We calculate the mean nearest-neighbour distance and formation energy of 13 crystals that contain cobalt with r2SCAN, using VASP, and collect the results in the table below.

| crystal | mean nearest-neighbour distance (Å) | formation energy (eV/atom) |
|---|---|---|
| CoNi7Si4Ge4 (Pm) | 2.2904 | -0.360 |
| Co3RuSi8 (Cmmm) | 2.3056 | -0.364 |
| CoNiPt2Si2 (R3m) | 2.3170 | -0.142 |
| Co2Si3Ge (Pn-3m) | 2.3287 | -0.291 |
| CoIr2Si6 (Immm) | 2.3361 | -0.486 |
| TiCo2RuSi8 (Pmmm) | 2.3485 | -0.343 |
| CoPd3Si8 (Pmmm) | 2.3784 | -0.230 |
| Al8CoNi4Cu (P2/m) | 2.4177 | -0.562 |
| TiCoSi4 (Amm2) | 2.4209 | -0.193 |
| ZnCo2Ge (Heusler) | 2.4562 | -0.028 |
| Al2Co3Ni2Cu3 (Pm) | 2.4570 | 0.047 |
| CoCu (WC type) | 2.4715 | 0.107 |
| CoSnPb (Ima2) | 2.7430 | 0.265 |

In most cases a higher formation energy comes with a larger mean nearest-neighbour distance. A comparison of CoNiPt2Si2 and Al8CoNi4Cu runs against this tendency. CoNiPt2Si2 has the higher formation energy of the two (-0.142 eV/atom against -0.562 eV/atom), while its mean nearest-neighbour distance (2.3170 Å) is smaller than that of Al8CoNi4Cu (2.4177 Å). The largest value of the formation energy belongs to CoSnPb (0.265 eV/atom) and the smallest to Al8CoNi4Cu (-0.562 eV/atom). Averaging over the 8 crystals that contain silicon, we obtain a formation energy of -0.301 eV/atom. The remaining crystals average -0.034 eV/atom.